# Table of distance to the site's neighbours, substitution energy and change in volume per atom: point defects in crystals that contain carbon

For 9 point defects in crystals that contain carbon, UPET 0.3.1 calculations at the PET-MAD-S 1.6+D3(BJ) level give the distance to the site's neighbours, substitution energy and change in volume per atom shown below.

```
crystal     crystal structure                      defect  mean distance to neighbours (Å)  substitution energy (eV)  change in volume (%)
ScAl3C3              P6_3/mmc  Sn-doped, cell of 56 atoms                           2.1565                      2.19                 1.195
Si5Ge2SnC4                 R3  Sb-doped, cell of 24 atoms                           2.4749                      1.61                 2.578
C                     diamond   B-doped, cell of 54 atoms                           1.5709                      0.74                 0.492
Al2CS                     R3m   P-doped, cell of 28 atoms                           2.3292                     −1.14                 3.581
Si3SnC4                  P3m1  Ge-doped, cell of 32 atoms                           1.9864                      1.23                 0.852
Si5Ge3C2                   C2  Sn-doped, cell of 30 atoms                           2.2049                      0.40                 1.738
Si4SnC5                  P3m1   P-doped, cell of 40 atoms                           2.1598                      0.74                 2.623
SiC                    P6_3mc   P-doped, cell of 32 atoms                           2.1284                      1.81                 3.793
HfTiSi2C4                P3m1  Ga-doped, cell of 32 atoms                           2.0555                      1.55                 0.992
```

The largest distance to the site's neighbours belongs to Sb-doped Si5Ge2SnC4 (2.4749 Å), the smallest to B-doped C (1.5709 Å). The distance to the site's neighbours is mostly larger where the change in volume per atom is larger. P-doped SiC and Sb-doped Si5Ge2SnC4 break the pattern. The change in volume per atom of P-doped SiC is larger (3.793 % against 2.578 %), but its distance to the site's neighbours is smaller (2.1284 Å against 2.4749 Å).

Each defect is neutral, and its energy refers to exchange of atoms with the pure elements.